The table below gives effective electron mass, lattice parameter a, density and band gap for 9 crystals of space group I4mm that contain bromine. All values were obtained from r2SCAN calculations carried out in the unnamed plane-wave code.

| crystal | electron mass (mₑ) | a (Å) | density (g/cm³) | band gap (eV) |
|---|---|---|---|---|
| K2SiI5Br | 0.29 | 8.03 | 3.92 | 0.5 |
| Rb2SiI5Br | 0.31 | 8.05 | 4.23 | 0.5 |
| Cs2SiI5Br | 0.35 | 8.14 | 4.41 | 0.6 |
| Cs2SnI5Br | 0.28 | 8.31 | 4.52 | 0.6 |
| Ba4I2BrClF4 | 0.52 | 6.40 | 4.98 | 5.0 |
| Y2BiSb3Br2O8 | 0.27 | 5.39 | 6.50 | 1.2 |
| Ac4BrCl3O4 | 0.52 | 6.04 | 7.26 | 4.9 |
| Y2Bi3SbBr2O8 | 0.27 | 5.45 | 7.35 | 1.5 |
| Ac4Br3ClO4 | 0.51 | 6.07 | 7.49 | 4.8 |

Crystals with a larger lattice parameter a tend to have a lower density, although the trend is not strict. Cs2SnI5Br runs against this trend. Its lattice parameter a is larger than that of K2SiI5Br (8.31 Å against 8.03 Å), yet its density is higher (4.52 g/cm³ against 3.92 g/cm³). One more departure from the trend concerns Ac4Br3ClO4 and Y2BiSb3Br2O8, where the crystal with the larger lattice parameter a, Ac4Br3ClO4 at 6.07 Å against 5.39 Å, does not have the expected density: its value of 7.49 g/cm³ is higher than the 6.50 g/cm³ found for Y2BiSb3Br2O8. The largest lattice parameter a in the table belongs to Cs2SnI5Br (8.31 Å), and the smallest to Y2BiSb3Br2O8 (5.39 Å). A mean lattice parameter a of 5.74 Å is found for the 4 crystals that contain oxygen, compared with 7.79 Å for the rest. In the series K2SiI5Br 8.03 Å, Rb2SiI5Br 8.05 Å, Cs2SiI5Br 8.14 Å, only one element changes, moving down a group of the periodic table, and the lattice parameter a rises at each step.